Calculated maximum gap near the Fermi level and change in volume per atom for point defects in crystals that contain copper

The table lists maximum gap near the Fermi level and change in volume per atom for 10 point defects in crystals that contain copper. All values were calculated with PBEsol in VASP 6.6.1.

```
crystal    crystal structure                                                                 defect  max. gap near the Fermi level (eV)  change in volume (%)
Cu2ZnSnS4                I-4                                             Ru-doped, cell of 40 atoms                               0.213                 0.140
Cu7AgO4                 P2/m                                             Cl-doped, cell of 24 atoms                               0.378                 2.469
Cu4BrCl3                P3m1                                              S-doped, cell of 32 atoms                               0.593                −0.019
Cu4ICl3                  R3m       S-doped, −1% biaxial strain in the (111) plane, cell of 32 atoms                               0.641                −1.663
AlGaCu2O4               C2/m  Sn-doped, +2.4% biaxial strain in the (10-10) plane, cell of 32 atoms                               0.715                 3.252
NbCu3Se4               P-42m      Sb-doped, −3% biaxial strain in the (001) plane, cell of 32 atoms                               1.001                 0.014
Na3CuO2                 Ibam                                             Ca-doped, cell of 24 atoms                               1.033                 4.140
Cu3AgI4                P-43m                                                                 25% Te                               1.156                −1.764
AlCuCl4                P-42c                                             Si-doped, cell of 24 atoms                               1.375                 2.911
TaCu3S4                P-43m                                                               6.25% Cl                               1.605                 0.470
```

1.605 eV for TaCu3S4 with 6.25% Cl is the largest maximum gap near the Fermi level listed. The smallest is 0.213 eV, for Ru-doped Cu2ZnSnS4. Sorting by change in volume per atom does not bring out any clear order in maximum gap near the Fermi level.